The table gives volume per atom, formation energy and density for 7 crystals that contain gold, calculated with BEEF-vdW in VASP. Mean atomic mass needs no calculation and is derived from the formula.

| crystal | volume per atom (Å³) | mean atomic mass (u) | formation energy (eV/atom) | density (g/cm³) |
|---|---|---|---|---|
| AgAuBi8 (C222) | 31.992 | 197.67 | 0.0723 | 10.260 |
| HfAu2 (I4/mmm) | 18.983 | 190.81 | -0.4818 | 16.691 |
| YAu2 (I4/mmm) | 21.751 | 160.95 | -0.8444 | 12.287 |
| Au4TeSe5 (I4/m) | 22.610 | 131.03 | 0.0871 | 9.623 |
| Cu2AuPd6Sn3 (Pmmm) | 16.752 | 109.89 | -0.3492 | 10.893 |
| ScAuSe2 (R-3m) | 27.218 | 99.97 | -1.0447 | 6.099 |
| GaAuS2 (I-42d) | 22.313 | 82.70 | -0.3940 | 6.155 |

HfAu2 has the highest density in the table, 16.691 g/cm³. The lowest belongs to ScAuSe2, with 6.099 g/cm³. Density and mean atomic mass tend to rise together in this table. An exception is YAu2. Its density, 12.287 g/cm³, is higher than that of AgAuBi8, 10.260 g/cm³, but its mean atomic mass, 160.95 u, is lower than the 197.67 u of AgAuBi8. AgAuBi8 has the heavier atoms but is still the less dense of the two, because they take up more room: 31.992 Å³ per atom against 21.751 Å³ for YAu2.